# Table of defect formation energy, maximum shift of a host atom and outward shift of the neighbours for silicon vacancies in crystals that contain germanium

I ran PET-OMAD-S calculations in UPET for 7 silicon vacancies in crystals that contain germanium, and the table collects the resulting defect formation energy, maximum shift of a host atom and outward shift of the neighbours.

| crystal | crystal structure | defect | defect formation energy (eV) | max. shift of a host atom (Å) | mean outward shift of neighbours (Å) |
|---|---|---|---|---|---|
| Ru4Si3Ge | R3 | Si vacancy, cell of 31 atoms | 3.22 | 0.108 | −0.036 |
| PdPtSiGe | Pm | Si vacancy (next to 2 Pd and 4 Pt), cell of 31 atoms | 1.62 | 0.150 | 0.057 |
| TiSiGe | P2/c | Si vacancy, cell of 23 atoms | 2.12 | 0.173 | −0.016 |
| Si2GeN4 | Imma | Si vacancy (4-fold site), cell of 27 atoms | 10.02 | 0.451 | 0.300 |
| SiGe2 | I-4m2 | Si vacancy, cell of 29 atoms | 2.42 | 0.494 | −0.393 |
| Si9Ge | R3m | Si vacancy (site 6 of 9), cell of 39 atoms | 3.02 | 1.123 | −0.481 |
| Si7Ge | Cm | Si vacancy (site 3 of 7), cell of 31 atoms | 2.93 | 2.033 | −0.567 |

At the top end of the outward shift of the neighbours column sits the Si vacancy in Si2GeN4 with 0.300 Å. At the bottom end sits the Si vacancy in Si7Ge with −0.567 Å. On the whole, the outward shift of the neighbours goes down as the maximum shift of a host atom goes up: where the maximum shift of a host atom is larger, the outward shift of the neighbours is usually smaller. The Si vacancy in Si2GeN4 and the Si vacancy in Ru4Si3Ge are a case where the trend breaks. Although the Si vacancy in Si2GeN4 has the larger maximum shift of a host atom, at 0.451 Å versus 0.108 Å, its outward shift of the neighbours is larger, at 0.300 Å versus −0.036 Å. The energies given are for neutral defects, taking the pure elements as the source and sink of atoms.